# Calculated volume per atom, formation energy and band gap of crystals of space group I4_1/amd that contain nitrogen

Calculations with PBEsol in VASP were carried out for 16 crystals of space group I4_1/amd that contain nitrogen, and the resulting volume per atom, formation energy and band gap are tabulated below. The band gaps from PBEsol are, as a rule, smaller than measured band gaps.

| crystal | volume per atom (Å³) | formation energy (eV/atom) | band gap (eV) |
|---|---|---|---|
| TiNbN2 | 9.930 | -1.5928 | 0.00 |
| YInN2 | 13.509 | -0.8655 | 1.26 |
| Li3BN2 | 9.162 | -0.8952 | 3.24 |
| NbRuN2 | 10.076 | -0.3269 | 0.00 |
| BaLi4N2 | 14.712 | -0.4577 | 0.69 |
| Ti2N | 12.340 | -1.4690 | 0.00 |
| SrLi4N2 | 13.676 | -0.5099 | 1.00 |
| V2N | 10.444 | -1.0160 | 0.00 |
| ZrHfN2 | 11.567 | -1.9779 | 0.00 |
| TaNbN2 | 10.495 | -1.1481 | 0.00 |
| YScN2 | 12.791 | -1.9254 | 0.00 |
| Li3GaN2 | 11.299 | -0.4004 | 1.72 |
| YGaN2 | 12.255 | -0.9417 | 1.54 |
| Li4PbN2 | 13.667 | -0.1584 | 0.17 |
| Ru2N | 11.066 | 0.3894 | 0.00 |
| YAlN2 | 11.710 | -1.3702 | 1.04 |

Of the crystals listed, BaLi4N2 has the largest volume per atom (14.712 Å³), while Li3BN2 has the smallest volume per atom (9.162 Å³). For the crystals listed here, the volume per atom cannot be predicted from the band gap in any clear way. Averaged over the 3 crystals that contain niobium, the volume per atom comes to 10.167 Å³, against 12.169 Å³ for the crystals that do not. The series YAlN2 11.710 Å³, YGaN2 12.255 Å³, YInN2 13.509 Å³ may be considered. A single element is replaced by the next one down its group each time, and the volume per atom is found to increase at every step.